### Band gaps of crystals that contain fluorine

For this table I ran Elk 10.4.9 with WC on 11 crystals that contain fluorine and took their band gaps from the output. The crystal structures I started from were relaxed with PBEsol. The mean atomic mass is not something I calculated. It follows directly from the formula.

\begin{tabular}{lrr}
\hline
crystal & band gap (eV) & mean atomic mass (u) \\
\hline
TaO2F (P4/mmm) & 1.5 & 57.99 \\
HgF2 (fluorite) & 0.8 & 79.53 \\
NaInF4 (R-3m) & 4.1 & 35.63 \\
KCdF3 (cubic perovskite) & 3.0 & 41.70 \\
CdF2 (fluorite) & 2.9 & 50.14 \\
Sc2CF2 (P-3m1) & 0.9 & 27.98 \\
Dy2CF2 (P-3m1) & 0.0 & 75.00 \\
CsSnF3 (cubic perovskite) & 1.4 & 61.72 \\
ScF3 (ReO3 type) & 6.2 & 25.49 \\
Na2ClF (P4/mmm) & 5.3 & 25.11 \\
Ag2PtF6 (P-3m1) & 1.8 & 58.31 \\
\hline
\end{tabular}

There is a loose tendency for crystals with a higher mean atomic mass to have a smaller band gap. Compare CdF2 with Sc2CF2. The mean atomic mass of CdF2 is 50.14 u, that of Sc2CF2 27.98 u, but the band gap of CdF2, 2.9 eV, is larger than that of Sc2CF2, 0.9 eV. The band gap ranges from 0.0 eV for Dy2CF2 up to 6.2 eV for ScF3.